Below are change in volume per atom, distance to the site's neighbours and density of states near the Fermi level for 9 point defects in crystals that contain tin. All values come from PBE calculations run in VASP 6.6.1.

```
crystal   crystal structure                      defect  change in volume (%)  mean distance to neighbours (Å)  DOS within 0.4 eV of the Fermi level (states/eV per atom)
Sn                     Cmce                    12.5% Pb                  2.17                           3.4291                                                        0.6
In3Au4Sn               Pmm2                      25% Ag                  0.04                           2.9766                                                        0.3
Au5Sn                   R32                       5% Pd                 -0.72                           2.9563                                                        0.3
Cd2SnSe3              P-3m1  Sb-doped, cell of 24 atoms                  0.02                           2.9310                                                        0.1
CuAg2Sn                Pmm2                    12.5% Ga                 -1.38                           2.8602                                                        0.3
CuAu2Sn3              P-31m                    12.5% Ga                  0.53                           2.8318                                                        0.4
Cu3Sn2Bi              P-3m1  Pb-doped, cell of 36 atoms                 -0.08                           2.8157                                                        0.4
Ge3Sn                  P3m1                       25% P                 -3.43                           2.4867                                                        0.2
SiGe2Sn                 R3m                     14.3% B                 -3.29                           2.1898                                                        0.1
```

A larger distance to the site's neighbours tends to come with a larger change in volume per atom. Au5Sn with 5% Pd and CuAu2Sn3 with 12.5% Ga go against this. Au5Sn with 5% Pd has the larger distance to the site's neighbours (2.9563 Å against 2.8318 Å), yet its change in volume per atom, -0.72 %, is smaller than that of CuAu2Sn3 with 12.5% Ga, 0.53 %. The distance to the site's neighbours ranges from 2.1898 Å for SiGe2Sn with 14.3% B to 3.4291 Å for Sn with 12.5% Pb.